For 9 films that contain oxygen we have calculated the ionisation energy, electron affinity and band gap with r2SCAN, and the runs were done in the unnamed plane-wave code. The results are tabulated below. Before these calculations, all structures were relaxed with PBEsol.

<table>
<tr><th>crystal</th><th>crystal structure</th><th>film</th><th>ionisation energy (eV)</th><th>electron affinity (eV)</th><th>band gap (eV)</th></tr>
<tr><td>RuWO4(100)</td><td>P-42_1m</td><td>9.5 Å</td><td>5.797</td><td>5.578</td><td>0.22</td></tr>
<tr><td>Ta2O5(010)</td><td>Pmmn</td><td>19.5 Å</td><td>5.878</td><td>4.423</td><td>1.46</td></tr>
<tr><td>SiO2(010)</td><td>Pna2_1</td><td>10.6 Å</td><td>8.345</td><td>3.989</td><td>4.36</td></tr>
<tr><td>SrTaNO2(010)</td><td>Pmc2_1</td><td>23.0 Å</td><td>5.699</td><td>3.909</td><td>1.79</td></tr>
<tr><td>HfTiO4(001)</td><td>C2/m</td><td>7.2 Å</td><td>6.429</td><td>3.143</td><td>3.29</td></tr>
<tr><td>NaCoO2(11-20)</td><td>R-3m</td><td>5.8 Å</td><td>3.554</td><td>3.045</td><td>0.51</td></tr>
<tr><td>ScZnAlO4(11-20)</td><td>R3m</td><td>4.8 Å</td><td>5.981</td><td>2.536</td><td>3.45</td></tr>
<tr><td>Ca4Bi2O(100)</td><td>I4/mmm</td><td>4.7 Å</td><td>3.328</td><td>2.507</td><td>0.82</td></tr>
<tr><td>ZrTiPb2O6(010)</td><td>Amm2</td><td>8.0 Å</td><td>5.644</td><td>2.461</td><td>3.18</td></tr>
</table>

The ionisation energy is highest for SiO2(010) (8.345 eV) and lowest for Ca4Bi2O(100) (3.328 eV). Ionisation energy and band gap broadly go together here: a higher ionisation energy usually comes with a larger band gap.

It does not hold for RuWO4(100) against Ca4Bi2O(100): ionisation energy 5.797 eV against 3.328 eV, but band gap 0.22 eV against 0.82 eV, so the band gap of RuWO4(100) is smaller. Ta2O5(010) and ZrTiPb2O6(010) are a further exception: Ta2O5(010) has the higher ionisation energy (5.878 eV against 5.644 eV), yet its band gap is smaller, at 1.46 eV against 3.18 eV. Nearly matching ionisation energy values, 5.878 eV for Ta2O5(010) and 5.981 eV for ScZnAlO4(11-20), sit alongside a clear difference in band gap, 1.46 eV against 3.45 eV.